The table lists the band gap on the k-point mesh, net spin moment per atom and formation energy of 8 crystals that contain manganese, calculated with PBE+U in VASP. A gap below 0.1 eV counts as zero.

| crystal | structure | gap on the k-point mesh (eV) | net moment per atom (μB) | formation energy (eV/atom) |
|---|---|---|---|---|
| LiTaMnO4 | P4_322 | 3.51 | 0.0 | −2.826 |
| Li14Mn2O9 | P-3 | 2.68 | 0.4 | −2.035 |
| Li2Ta2MnO7 | Cmcm | 2.56 | 0.0 | −2.920 |
| MgMn2Co2O8 | Imm2 | 1.33 | 0.5 | −1.842 |
| MnTl6O4 | P6_3mc | 0.88 | 0.5 | −0.945 |
| MnFeAg2O3 | P2_12_12_1 | 0.67 | 0.1 | −1.038 |
| NaMnNiO4 | Imma | 0.00 | 0.6 | −1.584 |
| Eu3MnFeC6 | P6_3/m | 0.00 | 1.6 | −0.028 |

The highest formation energy in the table belongs to Eu3MnFeC6, at −0.028 eV/atom, and the lowest to Li2Ta2MnO7, at −2.920 eV/atom. Crystals with a higher formation energy mostly have a smaller band gap on the k-point mesh. Compare MnTl6O4 with NaMnNiO4: the formation energy is −0.945 eV/atom against −1.584 eV/atom, while the band gap on the k-point mesh is 0.88 eV against 0.00 eV, so MnTl6O4 has the larger band gap on the k-point mesh despite the higher formation energy. For the rest of the table the mean formation energy is −1.087 eV/atom, compared with −2.594 eV/atom for the 3 crystals that contain lithium.